# Elastic constant C13 and elastic constant C12 across a set of crystals that contain aluminium

The values in this table were calculated, not taken from elsewhere: elastic constant C13 and elastic constant C12 for 8 crystals that contain aluminium, from PBEsol runs in VASP 6.6.1.

| crystal | C13 (GPa) | C12 (GPa) |
|---|---|---|
| AlIn2Sb3 (P-3m1) | 55 | 47.2 |
| SrAl2Te4 (I422) | 17 | 19.7 |
| ScAlIn2O6 (P4/mmm) | 109 | 150.4 |
| LuAlN2 (P4/mmm) | 108 | 81.1 |
| Al2GaSbP2 (P3m1) | 37 | 45.9 |
| ZrZn2Al (P4/mmm) | 71 | 72.4 |
| AlGaSe3 (R32) | 44 | 62.4 |
| AlGaIn2P4 (P3m1) | 39 | 51.3 |

Crystals with a higher elastic constant C13 mostly had a higher elastic constant C12 as well. AlIn2Sb3 and AlGaSe3 did not fit this. The elastic constant C13 of AlIn2Sb3 was higher (55 GPa against 44 GPa), but its elastic constant C12 was lower, 47.2 GPa against 62.4 GPa.

In terms of elastic constant C12, ScAlIn2O6 was at the top with 150.4 GPa and SrAl2Te4 at the bottom with 19.7 GPa. Similar elastic constant C13 did not mean similar elastic constant C12 here: ScAlIn2O6 and LuAlN2 had 109 GPa and 108 GPa, but 150.4 GPa and 81.1 GPa.